Values of density and lattice parameter a are given for 12 crystals of space group I4/mmm. They were obtained from MS2 calculations run in GPAW. The column of mean atomic mass is obtained directly from the composition.

```
crystal   density (g/cm³)   a (Å)  mean atomic mass (u)
Re2W                20.60  3.1055                185.42
Al2Ga                4.13  2.8917                 41.23
YNi2B2C              6.23  3.4979                 39.99
CoNi2Ge6             7.63  3.9815                 68.01
Li3Cl2F              2.09  3.4364                 18.45
LuNi2B2C             8.78  3.4235                 54.33
Na3Cl2F              2.29  3.8222                 26.48
Ag3Cl2F              5.95  3.8448                 68.92
WSi2                 9.90  3.2055                 80.00
WMo2                13.39  3.1428                125.25
MoSi2                6.28  3.1997                 50.71
CoNi2Si6             4.95  3.7934                 38.31
```

Crystals with a higher mean atomic mass tend to have a higher density. The trend does not hold for Ag3Cl2F relative to LuNi2B2C: mean atomic mass 68.92 u against 54.33 u, density 5.95 g/cm³ against 8.78 g/cm³. The crystal with the higher mean atomic mass thus has the lower density.

Volume per atom: 19.243 Å³ for Ag3Cl2F, 10.280 Å³ for LuNi2B2C. The larger space taken by each atom accounts for the lower density of Ag3Cl2F, despite its heavier atoms. Of the crystals listed, Re2W has the highest density (20.60 g/cm³) and Li3Cl2F the lowest (2.09 g/cm³).